# Calculated surface energy and band gap for films that contain phosphorus

Here we compare surface energy and band gap for 8 films that contain phosphorus. The values come from calculations with PBEsol, run in SIESTA.

```
crystal         crystal structure    film  surface energy (J/m²)  band gap (eV)
Zn2PI(11-20)                 P3m1   4.0 Å                   0.35            3.2
AlGa4P5(11-20)                R3m   3.9 Å                   0.75            1.9
AlPS4(100)                    I-4   8.3 Å                   0.41            1.9
Ga3AsP2(010)                 Imm2  11.7 Å                   0.89            0.9
Ga2PN(11-20)                  R3m   5.3 Å                   0.84            0.7
CaIn2P2(11-20)           P6_3/mmc   8.0 Å                   0.90            0.3
WP(100)                    I4_1md   6.4 Å                   2.64            0.0
Ta3As2P(010)                 Imm2  15.2 Å                   2.94            0.0
```

In most cases, the surface energy is lower when the band gap is larger. This is a tendency, not a law. Take Ga3AsP2(010) and Ga2PN(11-20). Ga3AsP2(010) has the larger band gap, 0.9 eV against 0.7 eV. But its surface energy is higher, 0.89 J/m² against 0.84 J/m².